### Band gaps in crystals that contain oxygen, computed values

Using the unnamed code with r2SCANh, band gaps were calculated for 11 crystals that contain oxygen. The table gives the results. Structures used here were first relaxed at the rVV10 level. The column for mean atomic mass is taken from the formula of each crystal. These calculations say nothing about whether every crystal here can be made. Several may exist only on paper.

| crystal | mean atomic mass (u) | band gap (eV) |
|---|---|---|
| Pb2TeO (P-4m2) | 139.50 | 0.0 |
| Pb2SeO (P-4m2) | 127.34 | 0.7 |
| Pb2SO (P-4m2) | 115.61 | 1.0 |
| TaPb2BiO6 (Pmm2) | 90.03 | 2.2 |
| TaSn2BiO6 (Pmm2) | 72.33 | 2.5 |
| Sr2TaBiO6 (Pmm2) | 66.12 | 2.7 |
| MoO3 (P2_1/c) | 35.99 | 2.7 |
| Ba2TaBiO6 (Pmm2) | 76.06 | 2.8 |
| Cr3InCl4O4 (Pmm2) | 39.72 | 2.9 |
| MoO3 (Pnma) | 35.99 | 2.9 |
| MoO3 (P2_1/m) | 35.99 | 2.9 |

Crystals with a larger band gap mostly have a lower mean atomic mass, though not in every case. Not every pair fits. Cr3InCl4O4 has 2.9 eV for the band gap and MoO3 (P2_1/c) has 2.7 eV, but the mean atomic mass of Cr3InCl4O4 (39.72 u) is higher than that of MoO3 (P2_1/c) (35.99 u).

The 4 crystals that contain lead have a mean band gap of 1.0 eV. The others average 2.8 eV. Down one group of the periodic table the band gap goes down step by step: Pb2SO 1.0 eV, Pb2SeO 0.7 eV, Pb2TeO 0.0 eV.